**Computed mean nearest-neighbour distance and density of states near the Fermi level for films with (010) faces that contain boron**

We calculated the mean nearest-neighbour distance and density of states near the Fermi level of 8 films with (010) faces that contain boron. The calculations used PBE and were run in VASP.

<table>
<tr><th>crystal</th><th>crystal structure</th><th>film</th><th>mean nearest-neighbour distance (Å)</th><th>DOS within 0.2 eV of the Fermi level (states/eV per atom)</th></tr>
<tr><td>Li3Si2B3C13(010)</td><td>–</td><td>12 Å, Si at the surface</td><td>1.60</td><td>0.045</td></tr>
<tr><td>Li3Ge2B3C13(010)</td><td>–</td><td>12 Å, Ge at the surface</td><td>1.61</td><td>0.060</td></tr>
<tr><td>LiBC5(010)</td><td>Amm2</td><td>3.8 Å</td><td>1.46</td><td>0.171</td></tr>
<tr><td>CoNiB2(010)</td><td>Amm2</td><td>7.3 Å</td><td>1.92</td><td>0.606</td></tr>
<tr><td>FeNiB2(010)</td><td>Amm2</td><td>4.4 Å</td><td>1.93</td><td>0.762</td></tr>
<tr><td>FeCoB2(010)</td><td>Amm2</td><td>8.6 Å</td><td>1.94</td><td>0.807</td></tr>
<tr><td>FeCoB(010)</td><td>Pbcm</td><td>7.5 Å</td><td>2.04</td><td>0.945</td></tr>
<tr><td>CoNiB(010)</td><td>Ima2</td><td>5.0 Å</td><td>1.98</td><td>1.073</td></tr>
</table>

The highest density of states near the Fermi level belongs to CoNiB(010), at 1.073 states/eV per atom. The lowest belongs to Li3Si2B3C13(010), at 0.045 states/eV per atom. In general, a higher density of states near the Fermi level goes with a larger mean nearest-neighbour distance.

Compare LiBC5(010) with Li3Si2B3C13(010). The density of states near the Fermi level is 0.171 states/eV per atom for LiBC5(010) and 0.045 states/eV per atom for Li3Si2B3C13(010). The mean nearest-neighbour distance is 1.46 Å for LiBC5(010) and 1.60 Å for Li3Si2B3C13(010), so it is smaller for the crystal with the higher density of states near the Fermi level. The mean density of states near the Fermi level is 0.092 states/eV per atom for the 3 crystals that contain carbon, and 0.839 states/eV per atom for the others.